Listed here are the maximum atomic spin moment and density of states near the Fermi level of 18 iron-doped crystals. All values were obtained from r2SCAN+rVV10 calculations run in the unnamed code.

| crystal | crystal structure | defect | max. spin moment of an atom (μB) | DOS within 0.4 eV of the Fermi level (states/eV per atom) |
|---|---|---|---|---|
| Al4CoNi3 | P4/mmm | Fe-doped, cell of 64 atoms | 1.2 | 0.39 |
| Al2Pt | antifluorite | Fe-doped, cell of 48 atoms | 2.1 | 0.39 |
| Mn3Al10 | P6_3/mmc | Fe-doped, cell of 26 atoms | 2.1 | 0.37 |
| MoP | WC type | Fe-doped, cell of 36 atoms | 2.3 | 0.38 |
| VB2 | P6/mmm | Fe-doped, cell of 24 atoms | 2.7 | 0.36 |
| In2Ni3Se2 | R-3m | Fe-doped, cell of 28 atoms | 2.7 | 0.42 |
| AuSn | NiAs type | Fe-doped, cell of 32 atoms | 2.8 | 0.33 |
| Ru | hcp | Fe-doped, cell of 36 atoms | 2.8 | 0.76 |
| MnAl | P4/mmm | Fe-doped, cell of 32 atoms | 2.9 | 0.51 |
| Al3NiCuPt | R3m | Fe-doped, cell of 24 atoms | 3.2 | 0.46 |
| CrRh3 | Cu3Au type | Fe-doped, cell of 32 atoms | 3.3 | 0.97 |
| Rh | fcc | Fe-doped, cell of 27 atoms | 3.3 | 1.28 |
| SnO | P4/nmm | Fe-doped, cell of 32 atoms | 3.5 | 0.03 |
| BaRuO3 | P6_3/mmc | Fe-doped, cell of 30 atoms | 3.8 | 0.31 |
| CoPdO2 | R-3m | Fe-doped, cell of 28 atoms | 3.8 | 0.20 |
| MnNi | CsCl type | Fe-doped, cell of 32 atoms | 3.9 | 0.58 |
| VO2 | Pnma | Fe-doped, cell of 24 atoms | 3.9 | 0.45 |
| MnGe2Te4 | R-3m | Fe-doped, cell of 28 atoms | 4.0 | 0.40 |

The largest maximum atomic spin moment in the table is found for Fe-doped MnGe2Te4 (4.0 μB), and the smallest maximum atomic spin moment for Fe-doped Al4CoNi3 (1.2 μB). No consistent tendency linking maximum atomic spin moment to density of states near the Fermi level can be made out from these data. Averaged over the 5 crystals that contain aluminium, the maximum atomic spin moment comes to 2.3 μB, while the other crystals give a mean of 3.3 μB.